**Point defects in crystals that contain molybdenum: density of states near the Fermi level and substitution energy**

Calculations with PBEsol in VASP 6.6.1 gave the density of states near the Fermi level and substitution energy of 12 point defects in crystals that contain molybdenum, which are collected in this table.

```
crystal    crystal structure                                                               defect  DOS within 0.4 eV of the Fermi level (states/eV per atom)  substitution energy (eV)
MoSiC2                  P3m1                                           Nb-doped, cell of 32 atoms                                                       0.37                    -0.567
W3Mo4                    R3m                                           Cr-doped, cell of 28 atoms                                                       0.59                     0.337
InMo6As                 Pm-3                                           Si-doped, cell of 32 atoms                                                       0.53                    -2.081
TaCo6Mo               P4/mmm                                            W-doped, cell of 32 atoms                                                       0.91                     0.727
Ru7Mo                   Cmm2                                           Pb-doped, cell of 32 atoms                                                       0.81                     2.088
NbCo4Mo                F-43m                                           Zr-doped, cell of 24 atoms                                                       1.64                    -0.260
TiMoP2                  Imm2                                           Cl-doped, cell of 36 atoms                                                       0.34                     1.861
TaW2Mo2C5               P3m1                                            V-doped, cell of 40 atoms                                                       0.34                     0.352
TiMoCN                  P3m1                                            W-doped, cell of 36 atoms                                                       0.65                     0.109
GaMo3                  Pm-3n                                           Ge-doped, cell of 32 atoms                                                       0.45                    -0.084
Ti3MoSi4                Pmmm  Nb-doped, −1.5% biaxial strain in the (010) plane, cell of 32 atoms                                                       0.60                    -0.392
MoN                 P6_3/mmc                                            P-doped, cell of 32 atoms                                                       0.43                     2.028
```

Within this table, no clear connection was found between the substitution energy of a crystal and its density of states near the Fermi level.

The defects carried no charge. Their energies referred to exchange of atoms with the pure elements.